**Band gap and mean nearest-neighbour distance across crystals of space group R-3m that contain tellurium, computed values**

For 10 crystals of space group R-3m that contain tellurium we computed the band gap and mean nearest-neighbour distance with SCAN in VASP, and the results are collected in the table. We list the mean atomic mass as well, but it is fixed by the formula and not computed in these runs.

| crystal | band gap (eV) | mean nearest-neighbour distance (Å) | mean atomic mass (u) |
|---|---|---|---|
| ScAuTe2 | 0.397 | 2.625 | 124.3 |
| Sc2TeSe | 0.000 | 2.770 | 74.1 |
| Ge2TeSe | 0.248 | 2.861 | 88.0 |
| Sn2TeS | 0.000 | 2.986 | 99.3 |
| Pb8TeSeS6 | 0.621 | 3.001 | 128.5 |
| Sn2TeSe | 0.000 | 3.055 | 111.0 |
| Pb2TeS | 0.750 | 3.060 | 143.5 |
| ScInTe2 | 0.000 | 3.060 | 103.7 |
| SnPbTe2 | 0.432 | 3.195 | 145.3 |
| InBiTe2 | 0.000 | 3.197 | 144.8 |

Crystals with a higher mean atomic mass tend to have a larger mean nearest-neighbour distance as well, though this is not a strict rule. The tendency does not hold for ScAuTe2 and Sn2TeS. The mean atomic mass of ScAuTe2 is higher, 124.3 u compared with 99.3 u, but its mean nearest-neighbour distance, 2.625 Å, is smaller than that of Sn2TeS, 2.986 Å. InBiTe2 has the largest mean nearest-neighbour distance in the table, at 3.197 Å, and ScAuTe2 has the smallest mean nearest-neighbour distance, at 2.625 Å.